For 12 crystals of space group P4/nbm, the volume per atom and minimum direct gap were calculated at the PBEsol level in VASP 6.6.1. The results are tabulated below.

| crystal | volume per atom (Å³) | minimum direct gap (eV) |
|---|---|---|
| ZrHfSe4 | 23.120 | 0.259 |
| ZrHfS4 | 19.871 | 0.708 |
| Na2SrV4O12 | 14.635 | 2.973 |
| BiVO4 | 12.481 | 1.375 |
| YTaO4 | 11.913 | 4.181 |
| HfSnO4 | 11.026 | 2.951 |
| ZrHfO4 | 10.840 | 3.834 |
| LaAl2BiO6 | 10.731 | 3.178 |
| ZrGeO4 | 10.263 | 3.641 |
| HfTiO4 | 10.225 | 2.997 |
| ZrSiO4 | 9.682 | 3.517 |
| HfSiO4 | 9.484 | 4.054 |

- A larger volume per atom mostly went together with a smaller minimum direct gap.
- The trend did not hold for YTaO4 compared with HfTiO4. Although YTaO4 had the larger volume per atom (11.913 Å³ versus 10.225 Å³), its minimum direct gap (4.181 eV) was larger than that of HfTiO4 (2.997 eV).
- Replacing one element by the next one down its group raised the volume per atom each time (ZrHfO4 10.840 Å³, ZrHfS4 19.871 Å³, ZrHfSe4 23.120 Å³).